# Computed ionisation energy, electron affinity and band gap of sheets that contain platinum

The table lists the ionisation energy, electron affinity and band gap of 10 sheets that contain platinum. All values were calculated with PBE+D3(BJ) in GPAW.

| crystal | form | ionisation energy (eV) | electron affinity (eV) | band gap (eV) |
|---|---|---|---|---|
| PtO2 | 3 layers | 6.9 | 5.50 | 1.43 |
| Pt2SnS6 | single layer | 6.4 | 4.41 | 1.99 |
| PtS2 | turned 180°, S over S | 6.1 | 4.70 | 1.35 |
| Hf4PtSe2S8 | single layer | 5.8 | 4.99 | 0.85 |
| Pt3SnS8 | 2 layers | 5.8 | 4.93 | 0.88 |
| PdPtS4 | 2 layers | 5.4 | 5.27 | 0.18 |
| Pt2SnSe6 | single layer | 5.4 | 4.42 | 1.00 |
| PtSe2 | parallel, Se over Se | 5.3 | 4.49 | 0.81 |
| HfPt3Se8 | 2 layers | 5.0 | 4.72 | 0.30 |
| PtTe2 | turned 180°, Te over Te | 4.5 | 4.23 | 0.31 |

A higher ionisation energy tended to go with a larger band gap in this table. Hf4PtSe2S8 and Pt2SnSe6 did not fit this. The ionisation energy of Hf4PtSe2S8 was higher (5.8 eV against 5.4 eV), but its band gap, 0.85 eV, was smaller than the 1.00 eV of Pt2SnSe6. The 3 crystals that contain tin averaged 1.29 eV in band gap, while all other crystals averaged 0.75 eV.